## Crystals of space group P-6m2 that contain carbon, computed Poisson's ratios

Calculations with MACE-MPA-0 in MACE were carried out for 15 crystals of space group P-6m2 that contain carbon. The table gives the resulting Poisson's ratios. Unlike the other columns, the mean atomic mass is not obtained from the calculations but from the composition.

```
crystal    mean atomic mass (u)  Poisson's ratio
Zr4SeC2S                   62.5           0.2458
HfTaAlC                    99.6           0.2496
ZrWC2                      74.8           0.2991
Nb4WC2N3                   62.2           0.3239
Nb4VC2N3                   48.9           0.3266
Nb2VCN2                    46.1           0.3376
Nb3CN2                     53.1           0.3396
Nb2W3C2N3                  80.3           0.3440
TiNb4C2N3                  48.6           0.3503
Nb2MoCN2                   53.6           0.3531
HfTiWC                    105.6           0.3552
HfTaC2                     95.9           0.3598
TaNbC2                     74.5           0.3753
TaNb3C4                    63.5           0.3862
HfNbC2                     73.9           0.4148
```

No clear relation between the Poisson's ratio and the mean atomic mass is apparent in this table.